Crystals of space group P-4m2 that contain silver and their calculated lattice parameter a and density

The entries in the table are the lattice parameter a and density of 15 crystals of space group P-4m2 that contain silver, computed with MACE-MPA-0 in MACE 0.3.16. The mean atomic mass is simply obtained from the formula, whereas the other values come from the calculations.

| crystal | mean atomic mass (u) | a (Å) | density (g/cm³) |
|---|---|---|---|
| Cu2Ag3Au3 | 130.20 | 4.06 | 13.008 |
| Ta2GaAg5 | 121.37 | 4.60 | 11.714 |
| La2CuAgSb4 | 117.03 | 4.44 | 7.417 |
| Ta2Ga3Ag3 | 111.83 | 4.57 | 10.989 |
| In3AgSb2Se2 | 106.72 | 4.55 | 5.433 |
| La2CuAgAs4 | 93.62 | 4.08 | 7.088 |
| La2CuAgGe4 | 92.47 | 4.13 | 6.726 |
| Ni3Ag3Sn2 | 92.14 | 4.42 | 9.626 |
| In3AgP2Se2 | 84.03 | 4.25 | 5.014 |
| In3AgSe2N2 | 79.79 | 3.82 | 6.126 |
| InAgS2 | 71.70 | 4.05 | 4.711 |
| Na3Ag3I2O2 | 67.84 | 4.73 | 5.488 |
| Rb3K3Ag2O2 | 62.14 | 5.48 | 3.136 |
| Al4Cu11Ag | 57.18 | 3.74 | 7.377 |
| CuAgH2O2 | 34.24 | 4.62 | 5.421 |

No clear trend links the lattice parameter a to the density among the entries listed. The largest lattice parameter a in the table belongs to Rb3K3Ag2O2 (5.48 Å), the smallest to Al4Cu11Ag (3.74 Å). Although the lattice parameter a is almost equal for Cu2Ag3Au3 (4.06 Å) and InAgS2 (4.05 Å), the density differs markedly, 13.008 g/cm³ against 4.711 g/cm³.